Crystals of space group P2/m that contain oxygen: band gaps

I computed band gaps for 17 crystals of space group P2/m that contain oxygen with r2SCAN, using VASP. The results are in the table. The geometries come from an earlier PBEsol relaxation. The mean atomic mass is not computed. I derived it from the formula.

| crystal | band gap (eV) | mean atomic mass (u) |
|---|---|---|
| Mg6SO5 | 2.74 | 21 |
| TiTa2VO8 | 0.00 | 49 |
| MnNiPd2O4 | 0.00 | 49 |
| HfNb2VO8 | 0.00 | 45 |
| Sr4ZrHf2SnO12 | 4.79 | 55 |
| Hf2GeSnO8 | 2.64 | 56 |
| ZrHf2GeO8 | 3.22 | 54 |
| Co2NiPbO4 | 0.00 | 56 |
| ZrHf2TiO8 | 2.75 | 52 |
| HfSiGe2O8 | 2.54 | 40 |
| TiGe4SnO8 | 1.15 | 42 |
| Li2NiCuO4 | 0.00 | 25 |
| Li2CoGeO4 | 1.08 | 26 |
| Ti3GeO8 | 2.02 | 29 |
| CoNiPd2O4 | 0.00 | 49 |
| Hf2TiGeO8 | 2.59 | 50 |
| Zn2AuSbO4 | 0.33 | 64 |

The mean atomic mass and the band gap show no clear connection here. Sr4ZrHf2SnO12 and Hf2GeSnO8 have nearly the same mean atomic mass, 55 u and 56 u, but clearly different band gaps: 4.79 eV and 2.64 eV. I split the table: 3 crystals contain zirconium, with a mean band gap of 3.59 eV. The rest have a mean of 1.08 eV.